Calculated maximum gap near the Fermi level, change in volume per atom and distance to the site's neighbours of point defects in crystals that contain carbon

Listed below are the maximum gap near the Fermi level, change in volume per atom and distance to the site's neighbours of 12 point defects in crystals that contain carbon, as calculated with r2SCAN in the unnamed code.

\begin{tabular}{lrrrrr}
\hline
crystal & crystal structure & defect & max. gap near the Fermi level (eV) & change in volume (\%) & mean distance to neighbours (Å) \\
\hline
Sc4C3 & I-43d & Na-doped, cell of 28 atoms & 0.64 & 0.002 & 2.452 \\
TiSiC2 & R3m & As-doped, cell of 48 atoms & 0.66 & 2.489 & 2.397 \\
Al2CS & R3m & P-doped, −3.6\% biaxial strain in the (0001) plane, cell of 28 atoms & 0.90 & 0.964 & 2.268 \\
CuCSN & R3m & 6.25\% Cd & 1.22 & 3.492 & 2.305 \\
Si7SnC8 & F-43m & 3.12\% As & 1.44 & 2.153 & 2.251 \\
MnCN2 & R-3m & S-doped, cell of 32 atoms & 1.47 & 2.650 & 1.587 \\
CuBC4N4 & P-43m & Se-doped, cell of 40 atoms & 1.50 & 3.883 & 1.683 \\
BC2N & P222\_1 & P-doped, −0.8\% biaxial strain in the (010) plane, cell of 32 atoms & 1.70 & 2.175 & 1.745 \\
SiC & P6\_3mc & 2.78\% N & 2.49 & -0.279 & 1.911 \\
Hf2CN4 & P-3m1 & Zr-doped, cell of 28 atoms & 2.73 & 0.274 & 2.118 \\
C & diamond & P-doped, cell of 54 atoms & 3.93 & 2.866 & 1.697 \\
K2CO3 & C2/c & 12.5\% B & 4.22 & 0.606 & 1.358 \\
\hline
\end{tabular}

The largest maximum gap near the Fermi level in the table belongs to K2CO3 with 12.5% B, at 4.22 eV, and the smallest to Na-doped Sc4C3, at 0.64 eV. On the whole, maximum gap near the Fermi level and distance to the site's neighbours move in opposite directions: where the maximum gap near the Fermi level is larger, the distance to the site's neighbours tends to be smaller.

Not every pair follows this. Zr-doped Hf2CN4 has a larger maximum gap near the Fermi level than S-doped MnCN2, 2.73 eV against 1.47 eV, yet its distance to the site's neighbours is larger: 2.118 Å against 1.587 Å. Likewise, SiC with 2.78% N has a larger maximum gap near the Fermi level than Se-doped CuBC4N4 (2.49 eV and 1.50 eV, respectively), while its distance to the site's neighbours is larger than that of Se-doped CuBC4N4 (1.911 Å against 1.683 Å).